**Calculated maximum atomic spin moment, degree of spin polarisation near the Fermi level and density of states near the Fermi level for crystals of three elements**

Below are 14 crystals of three elements. Their maximum atomic spin moment, degree of spin polarisation near the Fermi level and density of states near the Fermi level come from calculations with WC, run in SIESTA 5.4.2. These results rest on structures relaxed with PBE, which is another method than the one used here. Keep in mind that the mean atomic mass is fixed by the formula. It is not an outcome of the calculations.

```
crystal    structure  max. spin moment of an atom (μB)  degree of spin polarisation (%)  DOS within 0.2 eV of the Fermi level (states/eV per atom)  mean atomic mass (u)
MnSnSe3           R3                              4.06                             14.5                                                        0.4                  82.1
VWO4            Cmmm                              1.64                             56.6                                                        0.5                  49.8
Mg2CuO3         Immm                              0.46                             53.6                                                        0.5                  26.7
Nb2VN3          Immm                              1.32                             30.4                                                        0.6                  46.5
MnGeSn        P4/nmm                              3.05                             30.8                                                        0.7                  82.1
Fe3CoB4           Pm                              1.29                             70.1                                                        0.7                  33.7
NiCuF4          Cmmm                              1.62                              6.4                                                        0.8                  33.0
Co3Cu5Ru2      P-6m2                              1.38                             14.9                                                        0.8                  69.7
MnFe3Ni4      I4/mmm                              3.09                             39.3                                                        0.9                  57.2
Fe2Ni5Cu3     P4/mmm                              2.87                             57.7                                                        1.0                  59.6
FeNi6Pt       P4/mmm                              2.95                             68.2                                                        1.3                  75.4
CoNi2Cu2      I4/mmm                              1.69                             73.6                                                        1.3                  60.7
Fe5Pt2Ru        Cmmm                              2.75                              9.1                                                        1.3                  96.3
Fe2Co3Ni5     P4/mmm                              2.81                             78.9                                                        1.4                  58.2
```

- Compare the columns for maximum atomic spin moment and mean atomic mass. Where the maximum atomic spin moment is larger, the mean atomic mass is mostly higher too.
- MnFe3Ni4 and Fe5Pt2Ru go against this tendency. MnFe3Ni4 has the larger maximum atomic spin moment of the two (3.09 μB and 2.75 μB), but its mean atomic mass of 57.2 u is lower than that of Fe5Pt2Ru, which is 96.3 u.
- Another exception is Fe2Co3Ni5 compared with Co3Cu5Ru2. Fe2Co3Ni5 has the larger maximum atomic spin moment, 2.81 μB against 1.38 μB. Yet its mean atomic mass is lower, 58.2 u compared with 69.7 u.